### Values of change in volume per atom and maximum gap near the Fermi level in point defects in crystals that contain germanium

Here we report calculated change in volume per atom and maximum gap near the Fermi level for 10 point defects in crystals that contain germanium. All values come from PBEsol calculations run in the unnamed code.

| crystal | crystal structure | defect | change in volume (%) | max. gap near the Fermi level (eV) |
|---|---|---|---|---|
| Ge3Sn3N8 | C2 | Sb-doped, cell of 28 atoms | 3.6 | 0.2 |
| MgCoGeO4 | Imma | Na-doped, cell of 28 atoms | 0.6 | 0.5 |
| BaLiAgGeSe4 | I-4 | Ga-doped, cell of 32 atoms | -0.7 | 0.7 |
| Na2Ge3P3 | C2/m | Ba-doped, cell of 32 atoms | 2.0 | 0.9 |
| GeS2 | I-42d | Br-doped, cell of 48 atoms | 2.1 | 1.5 |
| Ge3N4 | P6_3/m | 3.12% O | 0.9 | 1.7 |
| In2Ge2O7 | C2/m | 10% Si | -1.3 | 2.1 |
| SiGeO4 | C2 | N-doped, cell of 36 atoms | 0.4 | 2.3 |
| In2SiGeO7 | Cm | Sn-doped, cell of 44 atoms | 1.4 | 2.3 |
| CaGe2O5 | Pbam | Sn-doped, cell of 32 atoms | 2.8 | 2.9 |

The change in volume per atom ranges from -1.3 % for In2Ge2O7 with 10% Si to 3.6 % for Sb-doped Ge3Sn3N8. The maximum gap near the Fermi level and the change in volume per atom vary largely independently of each other across the table.